# Mean nearest-neighbour distance and band gap in a set of crystals that contain lutetium

Below you'll find mean nearest-neighbour distance and band gap of 17 crystals that contain lutetium, as calculated with PBE+D3(BJ) in CP2K 2026.2. Unlike the other columns, the mean atomic mass follows from the formula alone.

| crystal | structure | mean nearest-neighbour distance (Å) | mean atomic mass (u) | band gap (eV) |
|---|---|---|---|---|
| LuTe | rock salt | 2.988 | 151.3 | 0.000 |
| NaLuBiI | P4/mmm | 3.076 | 133.5 | 0.000 |
| LuSe | rock salt | 2.786 | 127.0 | 0.000 |
| LuGaSn | Imma | 2.860 | 121.1 | 0.000 |
| Lu2SeS | P4/mmm | 2.726 | 115.2 | 0.000 |
| RbLuSe2 | R-3m | 2.969 | 104.6 | 1.879 |
| LuS | rock salt | 2.658 | 103.5 | 0.000 |
| LuAgSeS | I4_1md | 2.675 | 98.5 | 0.781 |
| Lu2HgS4 | spinel | 2.592 | 97.0 | 0.303 |
| LuN | rock salt | 2.362 | 94.5 | 0.000 |
| LuCuSeS | I4_1md | 2.467 | 87.4 | 0.856 |
| Lu4MgHgS8 | F-43m | 2.560 | 84.4 | 0.821 |
| LuAgNF | R3m | 2.308 | 79.0 | 0.577 |
| LaLuO3 | P3m1 | 2.287 | 72.4 | 4.108 |
| Lu2MgS4 | spinel | 2.529 | 71.8 | 1.739 |
| LuBO3 | R-3c | 1.560 | 46.8 | 5.188 |
| CsLuC2O6 | C2/c | 1.557 | 42.8 | 4.383 |

In general, a larger mean nearest-neighbour distance comes with a higher mean atomic mass in this table. Compare RbLuSe2 with LuSe: RbLuSe2 has the larger mean nearest-neighbour distance, 2.969 Å against 2.786 Å, while its mean atomic mass of 104.6 u is lower than the 127.0 u of LuSe. Lu4MgHgS8 and LuN break the pattern as well. The mean nearest-neighbour distance of Lu4MgHgS8 is larger, at 2.560 Å compared with 2.362 Å, but its mean atomic mass (84.4 u) is lower than that of LuN (94.5 u). The largest mean nearest-neighbour distance in the table belongs to NaLuBiI at 3.076 Å, and the smallest to CsLuC2O6 at 1.557 Å. The mean nearest-neighbour distance of LuTe (2.988 Å) is close to that of RbLuSe2 (2.969 Å). Their mean atomic mass, however, is 151.3 u and 104.6 u respectively.

Keep in mind that PBE+D3(BJ) tends to give band gaps smaller than the measured values.